The table lists the effective electron mass and band gap of 6 crystals of four elements, calculated with mTASK in VASP. Structural relaxation was done separately, with PBEsol. No calculation is needed for the mean atomic mass, which the formula fixes.

| crystal | structure | electron mass (mₑ) | band gap (eV) | mean atomic mass (u) |
|---|---|---|---|---|
| Ga2AgAuS4 | I-4 | 0.18 | 1.51 | 71.6 |
| Ga2AgAuS4 | P222_1 | 0.18 | 1.48 | 71.6 |
| ZnAu2SiS4 | I-4 | 0.21 | 1.88 | 77.0 |
| ZnAg2SiS4 | I-4 | 0.27 | 3.35 | 54.7 |
| Mg2Zn3CdS6 | P31m | 0.27 | 4.26 | 45.8 |
| TaPb2BiO6 | I4/m | 0.46 | 2.57 | 90.0 |

Broadly, a larger effective electron mass goes with a larger band gap in this set. TaPb2BiO6 runs against this trend: its effective electron mass is larger than that of Mg2Zn3CdS6 (0.46 mₑ against 0.27 mₑ), yet its band gap, at 2.57 eV, is smaller than the 4.26 eV of Mg2Zn3CdS6.